# Calculated mean nearest-neighbour distance and band gap across crystals of space group I-4

VASP was used to compute the mean nearest-neighbour distance and band gap of 12 crystals of space group I-4 with r2SCAN. The table collects the results. The mean atomic mass is bookkeeping. It follows from the formula of each crystal.

| crystal | mean nearest-neighbour distance (Å) | mean atomic mass (u) | band gap (eV) |
|---|---|---|---|
| Ga2HgTe4 | 2.67 | 121.5 | 1.088 |
| CdCu2GeTe4 | 2.61 | 102.8 | 0.000 |
| MgHgGePbAs4 | 2.53 | 100.6 | 0.000 |
| Al2CuAgTe4 | 2.63 | 92.0 | 1.568 |
| Be2GeSnSb4 | 2.53 | 87.1 | 0.238 |
| Cd2SiSnAs4 | 2.47 | 83.9 | 0.514 |
| CuAg2AsSe4 | 2.45 | 83.8 | 0.000 |
| Ga4Si2SeS | 2.41 | 55.8 | 1.490 |
| YAlIn2N4 | 2.02 | 50.2 | 1.548 |
| NaScW2O8 | 1.89 | 47.0 | 3.670 |
| Ca2SiSnP4 | 2.43 | 43.9 | 1.682 |
| BaCaGe2H4O8 | 1.44 | 28.4 | 4.839 |

Crystals with a higher mean atomic mass mostly have a larger mean nearest-neighbour distance as well. The rule is not strict, though. The tendency does not hold for YAlIn2N4 and Ca2SiSnP4. With 50.2 u against 43.9 u, YAlIn2N4 has the higher mean atomic mass, but with 2.02 Å against 2.43 Å, its mean nearest-neighbour distance is smaller. Ga2HgTe4 has the largest mean nearest-neighbour distance in the table, at 2.67 Å. BaCaGe2H4O8 has the smallest, at 1.44 Å. These are calculated results. They do not show whether all of the crystals can be made, and some of them exist only on paper.